Density and Fermi velocity for a set of crystals that contain tin

Listed here are 7 crystals that contain tin together with their density and Fermi velocity, each obtained from a PBEsol calculation in GPAW 26.7.0.

```
crystal,structure,density (g/cm³),mean Fermi velocity (×10⁵ m/s)
BeSnS2,P-4m2,3.8,3.682
GeSn2C,P-4m2,6.2,3.898
Ca2GeSn,Amm2,4.2,4.051
Na2AuSn,F-43m,7.2,7.558
GeSn,Fmmm,7.0,9.366
AuSn2Bi,P-3m1,9.9,9.488
AgSn2,I4/mmm,8.4,9.803
```

Of all entries, BeSnS2 has the lowest density at 3.8 g/cm³, and AuSn2Bi the highest at 9.9 g/cm³. In general, the Fermi velocity tends to be higher where the density is higher, though not in every case. Not every pair follows the pattern. For GeSn2C and Ca2GeSn, the densities are 6.2 g/cm³ and 4.2 g/cm³, so GeSn2C has the higher density, yet the Fermi velocities are 3.898 ×10⁵ m/s and 4.051 ×10⁵ m/s, and the Fermi velocity of GeSn2C is the lower one.